Calculated band gap, volume per atom and effective electron mass of crystals that contain barium

The table lists band gap, volume per atom and effective electron mass for 12 crystals that contain barium. All values were calculated with PBEsol in VASP 6.6.1.

```
crystal	band gap (eV)	volume per atom (Å³)	electron mass (mₑ)
BaSrI2F2 (P2_1/m)	4.01	34.4	0.35
Ba3MgS4 (Pm-3m)	0.76	29.1	0.18
Ba3SO2 (I4/mmm)	1.72	25.5	0.42
BaZr2PbO6 (Cm)	3.42	14.6	0.67
Ba2BiAsO6 (Fm-3m)	1.50	14.4	0.30
BaSrZrSnO6 (P4/nmm)	2.49	14.1	0.31
BaSnO3 (Imma)	1.02	14.0	0.22
BaCaSn2O6 (Imm2)	1.69	13.4	0.33
BaTi2PbO6 (Pmc2_1)	2.11	12.6	0.76
BaSrTi2O6 (Pmma)	1.75	12.2	0.55
Ba3GeSnB6O16 (P1)	3.39	12.2	0.76
BaCaTi2O6 (Cmcm)	1.93	11.9	0.61
```

A tendency is seen: as the effective electron mass rises, the band gap mostly rises with it. The trend is not followed by BaTi2PbO6 and BaSrI2F2. The effective electron mass of BaTi2PbO6 is larger (0.76 mₑ, against 0.35 mₑ for BaSrI2F2), while the band gap of BaTi2PbO6, at 2.11 eV, is smaller than the 4.01 eV of BaSrI2F2.